# Defect formation energy and maximum shift of a host atom of phosphorus interstitials

The table lists the defect formation energy and maximum shift of a host atom of 9 phosphorus interstitials. All values were calculated with PBEsol in VASP.

| crystal | crystal structure | defect | defect formation energy (eV) | max. shift of a host atom (Å) |
|---|---|---|---|---|
| MoP | WC type | P interstitial, cell of 37 atoms | 6.4 | 0.32 |
| Al3P2N | C222 | P interstitial, cell of 25 atoms | 2.2 | 2.21 |
| In8Sb7P | Cm | P interstitial, cell of 33 atoms | 1.8 | 1.66 |
| NiSi3P4 | I-42m | P interstitial, cell of 33 atoms | 2.5 | 0.95 |
| AlIn6As6P | Cm | P interstitial, cell of 29 atoms | 2.1 | 0.87 |
| TaNb3P4 | Cm | P interstitial, cell of 25 atoms | 3.4 | 0.31 |
| AlInAsP | R3m | P interstitial, −1.5% biaxial strain in the (0001) plane, cell of 29 atoms | 2.3 | 1.14 |
| Ga2AsP | P-4m2 | P interstitial, cell of 33 atoms | 3.1 | 1.09 |
| GaIn3As2P2 | Pm | P interstitial, cell of 33 atoms | 1.7 | 1.14 |

A larger maximum shift of a host atom usually means a lower defect formation energy in this table. The link is a tendency, not an exact one. Compare the P interstitial in Al3P2N with the P interstitial in GaIn3As2P2. The maximum shift of a host atom of the P interstitial in Al3P2N is larger, 2.21 Å against 1.14 Å. But the defect formation energy of the P interstitial in Al3P2N is higher, 2.2 eV against 1.7 eV.

Likewise, compare the P interstitial in AlInAsP with the P interstitial in AlIn6As6P. The maximum shift of a host atom of the P interstitial in AlInAsP is 1.14 Å, and that of the P interstitial in AlIn6As6P is 0.87 Å. The larger maximum shift of a host atom belongs to the P interstitial in AlInAsP. The defect formation energy of the P interstitial in AlInAsP is nevertheless higher, with 2.3 eV against 2.1 eV. The defect formation energy is highest for the P interstitial in MoP (6.4 eV). It is lowest for the P interstitial in GaIn3As2P2 (1.7 eV). Consider the 4 crystals that contain indium. Their defect formation energy averages 2.0 eV. For all other crystals, the average is 3.5 eV.

We treat only neutral defects. The energies assume atoms come from or go to the pure elements.